**Crystals of two elements, calculated density, minimum direct gap and volume per atom**

For 7 crystals of two elements, the density, minimum direct gap and volume per atom were calculated with OFR2 in VASP 6.6.1 and are given in the table.

\begin{tabular}{lrrrr}
\hline
crystal & structure & density (g/cm³) & minimum direct gap (eV) & volume per atom (Å³) \\
\hline
Al2O3 & R-3c & 4.0 & 6.266 & 8.5 \\
SiS2 & I-42d & 2.4 & 3.216 & 21.6 \\
BeTe & zinc blende & 5.1 & 3.785 & 22.4 \\
ZnSe & P4\_2/mnm & 5.1 & 1.672 & 23.4 \\
CdS & P6\_3mc & 4.8 & 1.196 & 25.0 \\
SiSe2 & I-42d & 4.0 & 2.609 & 25.6 \\
La2S3 & P-3m1 & 4.8 & 2.355 & 25.8 \\
\hline
\end{tabular}

On the whole, as volume per atom rises, minimum direct gap falls, with some departures. SiSe2 and ZnSe do not fit. The volume per atom is larger for SiSe2 (25.6 Å³ against 23.4 Å³), while the minimum direct gap of SiSe2 is larger (2.609 eV against 1.672 eV). The largest volume per atom in the table belongs to La2S3 (25.8 Å³), the smallest to Al2O3 (8.5 Å³).